### Crystals that contain hafnium: volume per atom and minimum direct gap

The table lists the volume per atom and minimum direct gap of 12 crystals that contain hafnium, calculated with rev-vdW-DF2 in CP2K 2026.2. Unlike the other columns, the mean atomic mass follows directly from the formula.

```
crystal    structure  mean atomic mass (u)  volume per atom (Å³)  minimum direct gap (eV)
HfO2        P4_2/mnm                 70.16                12.329                     3.96
Hf2P3I3           Pm                103.83                30.318                     0.45
HfSn3S8        P-3m1                 65.92                23.047                     0.34
HfTiPb2O6       I4mm                 73.68                13.448                     2.54
ZrHfO4            Pc                 55.62                11.179                     4.10
ZrHfSe4         C2/m                 97.60                25.450                     0.32
HfTiS4          P3m1                 59.10                20.887                     0.50
ZrHf3S8         P2/m                 73.60                21.640                     0.95
HfO2            Pbcn                 70.16                12.082                     4.81
HfPtSe2S2      P-3m1                 99.27                21.766                     1.16
HfSiO4         F-43m                 45.10                23.032                     4.40
ZrHf3Se8        P2/m                104.87                25.356                     0.54
```

ZrHfO4 shows the smallest volume per atom, 11.179 Å³, and Hf2P3I3 the largest, 30.318 Å³. A larger minimum direct gap tends to go with a smaller volume per atom. HfSiO4 breaks the pattern relative to HfTiPb2O6. Its minimum direct gap is larger (4.40 eV against 2.54 eV), and still its volume per atom is larger (23.032 Å³ against 13.448 Å³). Of the crystals, 5 contain oxygen. Their mean volume per atom is 14.414 Å³, compared with 24.066 Å³ for the rest.